## Table of maximum shift of a host atom, outward shift of the neighbours and defect formation energy for point defects in crystals that contain iridium

I calculated the maximum shift of a host atom, outward shift of the neighbours and defect formation energy of 7 point defects in crystals that contain iridium with PBE, using VASP, and collected the results in the table below.

| crystal | crystal structure | defect | max. shift of a host atom (Å) | mean outward shift of neighbours (Å) | defect formation energy (eV) |
|---|---|---|---|---|---|
| TiIr2RuO8 | Cmm2 | Ti-on-Ir antisite (site 2 of 2), cell of 24 atoms | 0.06 | -0.02 | -6.407 |
| MgAl2Ir | Heusler | Ir-on-Al antisite, cell of 32 atoms | 0.37 | 0.01 | 0.691 |
| Al4CuPtIr2 | Pm | Cu vacancy, cell of 31 atoms | 0.08 | -0.02 | 0.713 |
| NiPd2IrGe2 | P-4m2 | Ir-on-Ni antisite, cell of 24 atoms | 0.09 | 0.05 | 1.145 |
| Ir | hcp | Ir vacancy, cell of 35 atoms | 0.05 | -0.04 | 1.179 |
| IrRu | P4/mmm | Ru vacancy, cell of 31 atoms | 0.02 | -0.01 | 2.131 |
| IrTe2 | Pa-3 | Te-on-Ir antisite, cell of 24 atoms | 0.24 | 0.23 | 2.275 |

Crystals with a larger outward shift of the neighbours mostly have a larger maximum shift of a host atom as well. The Ru vacancy in IrRu has a larger outward shift of the neighbours than the Ti-on-Ir antisite in TiIr2RuO8 (-0.01 Å against -0.02 Å), yet its maximum shift of a host atom is smaller (0.02 Å against 0.06 Å). Defect energies in this data set refer to neutral defects, with atoms exchanged with the pure elements.